Table of density of states near the Fermi level and work function for films that contain aluminium

For 10 films that contain aluminium, we calculated the density of states near the Fermi level and work function with PBEsol, running SIESTA 5.4.2. Here is what came out. All geometries come from an earlier relaxation with PBE.

| crystal | crystal structure | film | DOS within 0.2 eV of the Fermi level (states/eV per atom) | work function (eV) |
|---|---|---|---|---|
| ScAlSb2(001) | – | 12 Å, Al at the surface | 0.43 | 5.06 |
| Al2NiPt(100) | Pmn2_1 | 8.3 Å | 0.45 | 4.67 |
| AlPt(001) | P2_13 | 7.4 Å | 0.34 | 4.54 |
| AlNi(110) | P2_13 | 9.8 Å | 0.52 | 4.40 |
| Mn2ZnAl(110) | P4/mmm | 7.7 Å | 0.88 | 4.18 |
| NbAlCo2(110) | P4/mmm | 5.9 Å | 0.86 | 4.14 |
| Al2Tl2CoAu(11-20) | R-3m | 8.4 Å | 0.63 | 4.14 |
| TiAlCu2(110) | P4mm | 8.3 Å | 0.88 | 4.10 |
| Al2Cu3(001) | C2/m | 12.9 Å | 0.30 | 4.03 |
| Nb2AlC(11-20) | P6_3/mmc | 4.7 Å | 0.50 | 3.42 |

As far as this table goes, the density of states near the Fermi level and the work function look unrelated.